The density of states near the Fermi level and Fermi velocity of crystals of three elements from calculation

Below are the density of states near the Fermi level and Fermi velocity of 15 crystals of three elements. They were calculated, not measured. The method was WC, and the program was FLEUR. The geometries come from a prior relaxation with PBE. Unlike the other columns, the mean atomic mass is fixed by the formula.

| crystal | structure | mean atomic mass (u) | DOS within 0.2 eV of the Fermi level (states/eV per atom) | mean Fermi velocity (×10⁵ m/s) |
|---|---|---|---|---|
| LiMgBi | half-Heusler | 80 | 0.3 | 6.363 |
| Al2CoRh | P4/mmm | 54 | 0.4 | 3.621 |
| Ga2SbAs | P-4m2 | 84 | 0.4 | 10.181 |
| Zn2PbSb | Pm | 115 | 0.4 | 9.362 |
| ZrTiN2 | P4/mmm | 42 | 0.4 | 7.107 |
| In2AgSn | P4/mmm | 114 | 0.4 | 7.964 |
| VSi2B | R3m | 29 | 0.4 | 4.636 |
| LiZn2Ru | Heusler | 60 | 0.5 | 5.004 |
| In2NiSn | P4/mmm | 102 | 0.5 | 7.310 |
| AlGaCo2 | P4/mmm | 54 | 0.5 | 2.534 |
| Ti2BrN | P-6m2 | 47 | 0.6 | 2.528 |
| MnCoB2 | Amm2 | 34 | 0.7 | 2.144 |
| ZrWSi2 | P-6m2 | 83 | 0.8 | 3.957 |
| Co2NiPt | P4/mmm | 93 | 1.1 | 3.190 |
| MnNi2Pd | I4/mmm | 70 | 1.4 | 2.019 |

No crystal in the table exceeds the Fermi velocity of Ga2SbAs, which is 10.181 ×10⁵ m/s. None falls below that of MnNi2Pd, which is 2.019 ×10⁵ m/s. The table shows a tendency. A higher Fermi velocity usually comes with a lower density of states near the Fermi level. Compare In2NiSn with Al2CoRh. In2NiSn has the higher Fermi velocity of the two, 7.310 ×10⁵ m/s against 3.621 ×10⁵ m/s. Its density of states near the Fermi level is still higher, 0.5 states/eV per atom against 0.4 states/eV per atom. This pair is an exception. A further exception involves Ga2SbAs and LiMgBi. The Fermi velocity is 10.181 ×10⁵ m/s for Ga2SbAs and 6.363 ×10⁵ m/s for LiMgBi. So Ga2SbAs has the higher Fermi velocity. Its density of states near the Fermi level of 0.4 states/eV per atom is nevertheless higher than the 0.3 states/eV per atom of LiMgBi. Taken together, the 4 crystals that contain cobalt average 2.872 ×10⁵ m/s in Fermi velocity. The remaining crystals average 6.039 ×10⁵ m/s.